**Band gaps in crystals that contain bismuth**

The values in the following table are the band gaps of 10 crystals that contain bismuth. I obtained them from HSEsol calculations carried out in the unnamed plane-wave code. The structures used here had been relaxed beforehand with PBE, not with the method of the calculations themselves. I did not calculate the mean atomic mass: it follows from the formula alone.

```
crystal    structure  mean atomic mass (u)  band gap (eV)
Li2NbBiO6        R-3                    41          2.520
AlBiO3           R3c                    57          3.936
ScBiO3           R3c                    60          4.151
BiFeO3           R3c                    63          3.299
NaBiO2        P2_1/m                    66          2.441
CuBiO2          P4mm                    76          0.000
Ca2BiBr        P-6m2                    92          0.345
Mn2BiBr        P-6m2                   100          0.365
Cu2BiBr        P-6m2                   104          0.000
Cd2BiBr        P-6m2                   128          0.000
```

Where one crystal has a higher mean atomic mass than another, its band gap is usually smaller. The band gap of ScBiO3 is larger than that of Li2NbBiO6 (4.151 eV against 2.520 eV), even though ScBiO3 has the higher mean atomic mass (60 u against 41 u). I compared the 6 crystals that contain oxygen with the remainder. Their mean band gap is 2.724 eV, that of the others 0.177 eV.